The minimum direct gaps of crystals that contain barium as calculated

This table holds calculated minimum direct gaps for 9 crystals that contain barium. I ran the calculations in ABINIT at the G0W0@LDA level. I had relaxed the crystal structures with LDA before these calculations. No calculation was needed for the mean atomic mass, since the formula fixes it.

| crystal | structure | minimum direct gap (eV) | mean atomic mass (u) |
|---|---|---|---|
| BaMg2Bi2 | P-3m1 | 1.2 | 120.78 |
| CsBa2PBr2 | P-6m2 | 2.3 | 99.73 |
| CsBa2PI2 | P-6m2 | 2.3 | 115.39 |
| CsBa2PCl2 | P-6m2 | 2.3 | 84.91 |
| BaTiO3 | cubic perovskite | 3.3 | 46.64 |
| BaTiO3 | P4mm | 3.7 | 46.64 |
| BaHI | P4/nmm | 3.8 | 88.41 |
| BaZrO3 | cubic perovskite | 5.2 | 55.31 |
| BaCaCl2F2 | P4mm | 7.9 | 47.72 |

Where the minimum direct gap is larger, the mean atomic mass tends to be lower. One deviation concerns BaZrO3 and BaTiO3 (cubic perovskite): with 5.2 eV against 3.3 eV, BaZrO3 has the larger minimum direct gap, yet its mean atomic mass, 55.31 u, is higher than the 46.64 u of BaTiO3 (cubic perovskite).